For 11 crystals of space group I4_1/amd, the band gap and formation energy given here were calculated with PBE, using CP2K.

```
crystal  band gap (eV)  formation energy (eV/atom)
TaW              0.000                     -0.0540
WB               0.000                     -0.3848
SrSi2            0.000                     -0.3098
PdS2             0.000                      0.1140
PdN2             0.000                      1.8065
HfTiSe4          0.737                     -0.9253
HfTiS4           1.067                     -1.2246
LuAlN2           1.082                     -1.3442
InAlN2           1.410                     -0.2865
GaAlN2           1.786                     -0.6112
HfTiO4           3.448                     -3.2268
```

The formation energy and the band gap tend to move in opposite directions: where the formation energy is higher, the band gap is mostly smaller. An exception is InAlN2 compared with HfTiSe4: its formation energy is higher, -0.2865 eV/atom against -0.9253 eV/atom, yet its band gap, 1.410 eV, is larger than the 0.737 eV of HfTiSe4. A further exception is GaAlN2, whose formation energy is higher than that of HfTiS4 (-0.6112 eV/atom against -1.2246 eV/atom), yet whose band gap, at 1.786 eV, is larger than the 1.067 eV found for HfTiS4. A mean band gap of 1.751 eV is found for the 3 entries that contain titanium, compared with 0.535 eV for the rest of the table.